# Computed mean nearest-neighbour distance and surface energy across films that contain silicon

Here you will find 7 films that contain silicon with their mean nearest-neighbour distance and surface energy, each value calculated using Tersoff as implemented in LAMMPS.

```json
[
  {"crystal": "Si2C(100)", "crystal structure": "Imm2", "film": "8.1 Å", "mean nearest-neighbour distance (Å)": 1.932, "surface energy (J/m²)": 1.6},
  {"crystal": "SiO2(100)", "crystal structure": "Pna2_1", "film": "10.2 Å", "mean nearest-neighbour distance (Å)": 1.627, "surface energy (J/m²)": 2.0},
  {"crystal": "SiC(100)", "crystal structure": "Pmma", "film": "9.0 Å", "mean nearest-neighbour distance (Å)": 1.775, "surface energy (J/m²)": 0.8},
  {"crystal": "Si7C(11-20)", "crystal structure": "R3m", "film": "9.1 Å", "mean nearest-neighbour distance (Å)": 2.161, "surface energy (J/m²)": 0.8},
  {"crystal": "SiC2(11-20)", "crystal structure": "P-3m1", "film": "4.4 Å", "mean nearest-neighbour distance (Å)": 1.585, "surface energy (J/m²)": 1.7},
  {"crystal": "Si2C3(001)", "crystal structure": "C2/m", "film": "4.2 Å", "mean nearest-neighbour distance (Å)": 1.669, "surface energy (J/m²)": 2.0},
  {"crystal": "Si3C(11-20)", "crystal structure": "R3m", "film": "10.2 Å", "mean nearest-neighbour distance (Å)": 1.998, "surface energy (J/m²)": 1.3}
]
```

Of all entries, Si7C(11-20) has the largest mean nearest-neighbour distance (2.161 Å) and SiC2(11-20) has the smallest mean nearest-neighbour distance (1.585 Å). The mean nearest-neighbour distance mostly runs against the surface energy. Crystals whose surface energy is higher generally show a smaller mean nearest-neighbour distance. The trend does not hold for Si2C3(001) compared with SiC2(11-20). Although Si2C3(001) has the higher surface energy, 2.0 J/m² against 1.7 J/m², its mean nearest-neighbour distance of 1.669 Å is larger than the 1.585 Å of SiC2(11-20).